**Effective electron mass, minimum direct gap and effective hole mass of crystals that contain lead**

Collected here are 11 crystals that contain lead together with their effective electron mass, minimum direct gap and effective hole mass, as calculated in the unnamed plane-wave code with r2SCAN. The calculations use crystal structures that had already been relaxed with another method, PBEsol.

| crystal | electron mass (mₑ) | minimum direct gap (eV) | hole mass (mₑ) |
|---|---|---|---|
| ZnPb6Se7 (R-3m) | 0.226 | 0.5 | 0.123 |
| MgPb6Se7 (R-3m) | 0.223 | 0.6 | 0.135 |
| ZnPb6Te7 (R-3m) | 0.141 | 0.8 | 0.135 |
| ZnPb6S7 (R-3m) | 0.265 | 0.6 | 0.150 |
| RbTlPb2I6 (P4/mmm) | 0.180 | 1.7 | 0.167 |
| CdPb3Te4 (R-3m) | 0.140 | 1.0 | 0.221 |
| Cu4PbP10 (R3m) | 0.208 | 1.1 | 0.391 |
| Tl2Pb3O5F2 (I4/mmm) | 0.323 | 1.7 | 0.667 |
| In2Pb3O5F2 (I4/mmm) | 0.502 | 2.6 | 0.774 |
| Hf2Pb3S7 (I4/mmm) | 0.295 | 1.5 | 0.872 |
| SiGe2PbO8 (Cmm2) | 0.219 | 1.4 | 1.513 |

Among these crystals, ZnPb6Se7 has the smallest minimum direct gap, 0.5 eV, and In2Pb3O5F2 the largest, 2.6 eV. The effective hole mass and the minimum direct gap largely go together: a larger effective hole mass usually comes with a larger minimum direct gap.

SiGe2PbO8 and RbTlPb2I6 provide a counterexample. The effective hole mass of SiGe2PbO8 is larger (1.513 mₑ against 0.167 mₑ), but the minimum direct gap of SiGe2PbO8 is smaller (1.4 eV against 1.7 eV). Averaged over the 3 crystals that contain oxygen, the minimum direct gap comes to 1.9 eV. For the remaining crystals the mean is 1.0 eV. The minimum direct gap follows no steady trend along ZnPb6S7 0.6 eV, ZnPb6Se7 0.5 eV, ZnPb6Te7 0.8 eV, although only one element changes, down its group.